This table holds calculated lattice parameter a and density of 6 crystals of space group Pmmn that contain copper. Method: PBE, program: the unnamed code. The atomic mass column is taken from the chemical formula alone.

| crystal | a (Å) | mean atomic mass (u) | density (g/cm³) |
|---|---|---|---|
| Cu3Sn | 4.3223 | 77.3 | 8.788 |
| Cu3Sb | 4.2698 | 78.1 | 8.551 |
| AlCu3 | 4.2268 | 54.4 | 7.227 |
| SrCu2O3 | 3.9855 | 43.8 | 5.302 |
| CoCu2O3 | 3.7796 | 39.0 | 5.820 |
| BaSrCuO3 | 3.6858 | 56.1 | 5.748 |

The largest lattice parameter a belongs to Cu3Sn (4.3223 Å), the smallest to BaSrCuO3 (3.6858 Å). The lattice parameter a and the density tend to rise together: a larger lattice parameter a mostly comes with a higher density. Compare SrCu2O3 and CoCu2O3: the lattice parameter a is larger for SrCu2O3 (3.9855 Å, against 3.7796 Å), but the density is lower (5.302 g/cm³, against 5.820 g/cm³). Split by whether they contain oxygen, the crystals give mean lattice parameter a values of 3.8170 Å (3 crystals) and 4.2730 Å (the rest).